### Electron affinity, band gap and mean nearest-neighbour distance of sheets that contain oxygen

This table presents the electron affinity, band gap and mean nearest-neighbour distance of 6 sheets that contain oxygen. The values were computed with LDA using Quantum ESPRESSO.

| crystal | form | electron affinity (eV) | band gap (eV) | mean nearest-neighbour distance (Å) |
|---|---|---|---|---|
| HfO2 | 3 layers | 3.4 | 4.73 | 2.0777 |
| ZrO2 | single layer | 3.7 | 4.51 | 2.0903 |
| PbO | single layer | 2.3 | 2.72 | 2.2903 |
| GeO | single layer | 3.8 | 2.05 | 2.0509 |
| CdPO3 | single layer | 6.2 | 1.65 | 1.7018 |
| PtO2 | 2 layers | 5.5 | 1.50 | 2.0119 |

The mean nearest-neighbour distance ranges from 1.7018 Å for CdPO3 to 2.2903 Å for PbO. A larger mean nearest-neighbour distance is usually accompanied by a smaller electron affinity in this table. An exception is ZrO2 compared with HfO2. Its mean nearest-neighbour distance is larger: 2.0903 Å versus 2.0777 Å. Its electron affinity is larger: 3.7 eV versus 3.4 eV.